Table of maximum atomic spin moment, Fermi velocity and formation energy for crystals that contain cadmium

I ran PBEsol calculations in VASP 6.6.1 for 6 crystals that contain cadmium. The table gives their maximum atomic spin moment, Fermi velocity and formation energy. Mean atomic mass needs no calculation here. The formula alone gives it.

```
crystal,max. spin moment of an atom (μB),mean atomic mass (u),mean Fermi velocity (×10⁵ m/s),formation energy (eV/atom)
TbCdAs (P-6m2),5.652,115.42,0.612,-0.563
TbGaCd2 (Heusler),5.622,113.37,1.369,-0.231
ErYGaCd (F-43m),2.450,109.57,1.373,-0.518
CdCo (WC type),1.530,85.67,2.353,0.442
CdFeCo2 (P4/mmm),2.592,71.53,2.516,0.140
CdCoIrSi (P4mm),0.202,97.91,3.972,-0.326
```

The largest maximum atomic spin moment belongs to TbCdAs, with 5.652 μB. The smallest belongs to CdCoIrSi, with 0.202 μB. Fermi velocity and maximum atomic spin moment mostly move in opposite directions. Where the Fermi velocity is higher, the maximum atomic spin moment is usually smaller. Compare CdFeCo2 with ErYGaCd. CdFeCo2 has the higher Fermi velocity of the two, 2.516 ×10⁵ m/s against 1.373 ×10⁵ m/s. Its maximum atomic spin moment is still larger, 2.592 μB against 2.450 μB. Split the table by whether the crystals contain cobalt. The 3 that do average 1.441 μB in maximum atomic spin moment, the others 4.575 μB.